### Young's modulus, mean nearest-neighbour distance and formation energy of crystals of space group C2/m: calculated values

This exercise uses calculated data for 14 crystals of space group C2/m. The table gives Young's modulus, mean nearest-neighbour distance and formation energy, obtained with PET-OMat-S in UPET.

```
crystal    Young's modulus (GPa)  mean nearest-neighbour distance (Å)  formation energy (eV/atom)
Zr2HfCrN4                 307.64                                2.192                     -1.4274
Ta3NbN4                   455.99                                2.214                     -1.0986
Hf6C5                     362.78                                2.241                     -0.9804
Sc5ZrN6                   378.40                                2.255                     -1.9842
Hf3CN2                    393.37                                2.269                     -1.5899
Mn2CoIr                   279.10                                2.481                     -0.0345
Ru2W3Si10                 302.77                                2.531                     -0.3021
Ta3NbSe8                  124.64                                2.567                     -0.6108
Zr2GaSi3                  186.61                                2.602                     -0.6214
Ni3Sn2Bi2                  83.04                                2.659                     -0.0790
Re2W5                     350.60                                2.710                      0.0705
Ti4ZnAu                   126.07                                2.814                     -0.2816
Sn3Se2S                    58.95                                2.971                     -0.4286
CsYCd8                     21.37                                3.045                     -0.0957
```

Look at the column for the Young's modulus. Its largest entry, 455.99 GPa, is that of Ta3NbN4. Its smallest entry, 21.37 GPa, is that of CsYCd8. There is a general trend between the mean nearest-neighbour distance and the Young's modulus. It is not strict, but a larger mean nearest-neighbour distance mostly means a lower Young's modulus. Hf3CN2 and Zr2HfCrN4 run against this tendency. Although Hf3CN2 has the larger mean nearest-neighbour distance (2.269 Å, compared with 2.192 Å for Zr2HfCrN4), its Young's modulus of 393.37 GPa is higher than the 307.64 GPa of Zr2HfCrN4. Consider only the 4 crystals that contain nitrogen. Their mean Young's modulus comes to 383.85 GPa. The remaining crystals give a mean of 189.59 GPa.